### Overview of maximum gap near the Fermi level and substitution energy in point defects in crystals that contain germanium

The following 10 point defects in crystals that contain germanium were calculated with r2SCAN in GPAW. The table gives their maximum gap near the Fermi level and substitution energy.

```
crystal     crystal structure                      defect  max. gap near the Fermi level (eV)  substitution energy (eV)
ZnCu2GeS4                 I-4  In-doped, cell of 32 atoms                                 0.9                    -0.368
Al6Ge5                   R-3c  As-doped, cell of 66 atoms                                 0.6                     0.093
Mg8SiGe3                Pm-3m  Sb-doped, cell of 24 atoms                                 0.3                     0.130
Zn4Si3GeN8                 P1   O-doped, cell of 32 atoms                                 3.2                     0.139
MgGeAs2                 I-42d  In-doped, cell of 32 atoms                                 1.2                     0.356
SiGe                     R-3m  Sn-doped, cell of 32 atoms                                 0.5                     0.492
CdGeP2                  I-42d   B-doped, cell of 32 atoms                                 1.4                     1.088
Ba2ZnGe2O7            P-42_1m  Sb-doped, cell of 24 atoms                                 1.6                     2.483
Zr3GeO8                 I-42m  Ta-doped, cell of 24 atoms                                 3.8                     3.428
GeSn3O8                  Pmmm   P-doped, cell of 24 atoms                                 0.3                     6.432
```

The substitution energy ranges from -0.368 eV for In-doped ZnCu2GeS4 to 6.432 eV for P-doped GeSn3O8. In this set, the substitution energy does not follow the maximum gap near the Fermi level in any clear way. Of the crystals listed, 3 contain oxygen. Their mean substitution energy is 4.114 eV, while the others average 0.276 eV. Only neutral defects are considered, and atoms are exchanged with the pure elements in the energies given.